Calculated elastic constant C44, density of states near the Fermi level and bulk modulus of crystals of four elements

Here we look at 9 crystals of four elements. For each of them the table gives the elastic constant C44, density of states near the Fermi level and bulk modulus, calculated with PBE in the unnamed plane-wave code.

| crystal | structure | C44 (GPa) | DOS within 0.2 eV of the Fermi level (states/eV per atom) | bulk modulus (GPa) |
|---|---|---|---|---|
| HfVWC3 | P3m1 | 215 | 0.46 | 290 |
| HfNb3C2N2 | P-6m2 | 90 | 0.35 | 287 |
| MnAlNiSi | F-43m | 115 | 0.55 | 190 |
| Sr2TiNbO6 | P4/mmm | 85 | 0.20 | 171 |
| Sr2HfFeO6 | Fm-3m | 86 | 0.38 | 168 |
| Al2Ga2AsN3 | R3m | 17 | 0.16 | 125 |
| NiCuAgSn | F-43m | 58 | 0.42 | 116 |
| NaSc2AgTe4 | P4/mmm | 17 | 0.27 | 51 |
| LaZnSbS | P4/nmm | 11 | 0.13 | 37 |

There is a tendency in the table for the elastic constant C44 to be higher where the density of states near the Fermi level is higher. NiCuAgSn and HfNb3C2N2 are one example that goes against this tendency. NiCuAgSn has the higher density of states near the Fermi level (0.42 states/eV per atom against 0.35 states/eV per atom), but its elastic constant C44 is lower: 58 GPa against 90 GPa. The density of states near the Fermi level of MnAlNiSi, 0.55 states/eV per atom, is the highest in the table, while that of LaZnSbS, 0.13 states/eV per atom, is the lowest. The calculations describe each crystal as if it existed, but they do not show that it can be made, and some of these crystals exist only on paper.